The table below lists the mean nearest-neighbour distance and surface energy of 14 films with (010) faces, as calculated with PET-MAD-S 1.6 in UPET.

\begin{tabular}{lrrrr}
\hline
crystal & crystal structure & film & mean nearest-neighbour distance (Å) & surface energy (J/m²) \\
\hline
Nb2CS(010) & Imm2 & 4.8 Å & 2.25 & 2.4 \\
Sc3AlN4(010) & P2\_1/m & 6.2 Å & 1.98 & 2.7 \\
Nb2WMo(010) & Cmmm & 6.8 Å & 2.74 & 2.7 \\
ZrHfO4(010) & P2\_1/m & 3.6 Å & 1.99 & 1.1 \\
Pb4Te2SeS(010) & C2/m & 6.6 Å & 2.89 & 0.5 \\
BaSrMg2(010) & Cm & 6.1 Å & 3.24 & 0.4 \\
Pb5Se2S3(010) & Immm & 9.2 Å & 2.93 & 0.3 \\
Al2Ga2InAs5(010) & Cm & 4.1 Å & 2.42 & 0.6 \\
Al2GaAs3(010) & Imm2 & 18.3 Å & 2.45 & 0.9 \\
Fe2SiP(010) & Pmc2\_1 & 5.9 Å & 2.13 & 3.6 \\
Al4AsP3(010) & Cm & 7.9 Å & 2.34 & 0.9 \\
Cs2RbKS6(010) & Cm & 7.6 Å & 2.56 & 0.3 \\
Sc2AlInN4(010) & C2/m & 7.9 Å & 2.06 & 2.5 \\
BaAg2SnSe4(010) & I222 & 7.7 Å & 2.64 & 0.2 \\
\hline
\end{tabular}

The two properties tend to move in opposite directions: where the mean nearest-neighbour distance is larger, the surface energy is usually lower. Not every pair fits the tendency. The mean nearest-neighbour distance of Nb2WMo(010) (2.74 Å) is larger than that of Al4AsP3(010) (2.34 Å), but the surface energy of Nb2WMo(010), 2.7 J/m², is higher than the 0.9 J/m² found for Al4AsP3(010). The largest mean nearest-neighbour distance in this set belongs to BaSrMg2(010) (3.24 Å), and the smallest mean nearest-neighbour distance belongs to Sc3AlN4(010) (1.98 Å). The crystals Sc3AlN4(010) and ZrHfO4(010) have nearly the same mean nearest-neighbour distance (1.98 Å and 1.99 Å) but clearly different values of surface energy, 2.7 J/m² and 1.1 J/m² respectively.